Calculated net spin moments per atom of crystals that contain oxygen

We calculated the net spin moments per atom of 10 crystals that contain oxygen with r2SCAN, using VASP 6.6.1, and collected the results in the table. The structures themselves were relaxed with PBE+U, not with the method used for the values. You can get the mean atomic mass from the formula alone, without any calculation of the crystal.

```
crystal,structure,net moment per atom (μB),mean atomic mass (u)
VPdPb3O6,R-3c,0.10,79.54
BaTa2Cr2O9,Cmc2_1,0.43,53.37
Mn2Ga2Sb2O9,Pbam,0.00,42.46
Ca7CoPt2O12,C2,0.14,41.89
Y3VO6,Cmc2_1,0.20,41.37
CsMnBO3,P2_13,0.00,41.11
Co5PdO8,R-3m,0.20,37.79
Cs2V4CrO13,Cm,0.10,36.48
Mn2Co2O7,Fdd2,0.18,30.89
Na2LiCoO3,P4_2/mnm,0.00,22.84
```

Sorting by net spin moment per atom does not sort the crystals by mean atomic mass in any clear way, so the two seem unrelated in this table.